## Calculated maximum zone-centre phonon frequency without LO shift and mean nearest-neighbour distance of crystals that contain arsenic

For this report I calculated the maximum zone-centre phonon frequency without LO shift and mean nearest-neighbour distance of 7 crystals that contain arsenic, using RPBE in VASP 6.6.1, and the results are gathered in the table below.

```
crystal,"max. phonon at Γ, no LO shift (cm⁻¹)",mean nearest-neighbour distance (Å)
AlInAsP (P3m1),352,2.5212
GaAs (zinc blende),244,2.5149
GaAs (wurtzite),246,2.5102
GaAlAs2 (P-4m2),352,2.5037
RuAs2 (Pnnm),287,2.4792
Al3As2P (I-4m2),411,2.4554
AlBAsN (R3m),826,1.8133
```

AlBAsN comes out with the highest maximum zone-centre phonon frequency without LO shift in the table, 826 cm⁻¹, whilst GaAs (zinc blende) has the lowest maximum zone-centre phonon frequency without LO shift, 244 cm⁻¹. Crystals whose mean nearest-neighbour distance is larger mostly turn out to have a lower maximum zone-centre phonon frequency without LO shift. AlInAsP and GaAs (wurtzite) are a case where the tendency fails, since AlInAsP has the larger mean nearest-neighbour distance (2.5212 Å compared with 2.5102 Å) but a maximum zone-centre phonon frequency without LO shift that is higher (352 cm⁻¹ compared with 246 cm⁻¹). For the 4 crystals that contain aluminium, the average maximum zone-centre phonon frequency without LO shift comes to 485 cm⁻¹, against 259 cm⁻¹ for the remaining crystals.